The volume per atom, longitudinal speed of sound and elastic constant C33 shown here for 14 crystals of four elements are calculated values. MACE was used, with MACE-MPA-0 as the method.

\begin{tabular}{lrrrr}
\hline
crystal & structure & volume per atom (Å³) & longitudinal speed of sound (km/s) & C33 (GPa) \\
\hline
AlGaB2N4 & P-42m & 8.34 & 9.7 & 385.23 \\
HfAl2GeO6 & P4/mmm & 9.98 & 7.2 & 379.04 \\
Mn2FeC6N6 & P-31m & 13.59 & 7.1 & 140.88 \\
Li2TaAsO6 & R-3 & 10.00 & 7.0 & 278.63 \\
Hf2TiC2N & P3m1 & 11.58 & 7.0 & 504.75 \\
Al2Ga4PN5 & P3m1 & 12.70 & 6.9 & 268.91 \\
ZrSi5Ge2C4 & R3 & 14.05 & 6.7 & 232.48 \\
ZrHf2Nb2N5 & R-3m & 11.49 & 6.5 & 384.67 \\
CaMgNb2P4 & P4/mmm & 18.25 & 6.2 & 248.72 \\
Sr2ZrOsO6 & P4/mmm & 13.76 & 6.1 & 316.38 \\
TiTaNbRu9 & P4mm & 14.79 & 5.7 & 325.76 \\
BaTiNi2Sb2 & R3m & 23.04 & 4.2 & 101.20 \\
Al2CuAgTe4 & I-42m & 29.88 & 3.6 & 62.43 \\
NaYBiI & P4/mmm & 32.92 & 3.2 & 55.39 \\
\hline
\end{tabular}

Longitudinal speed of sound and volume per atom tend to run in opposite directions: where the longitudinal speed of sound is higher, the volume per atom is mostly smaller. This does not hold for every pair. Mn2FeC6N6 has a higher longitudinal speed of sound than ZrHf2Nb2N5 (7.1 km/s against 6.5 km/s), but a larger volume per atom (13.59 Å³ against 11.49 Å³). Among the listed crystals, 5 contain nitrogen. Their mean longitudinal speed of sound is 7.4 km/s, against 5.5 km/s for the others.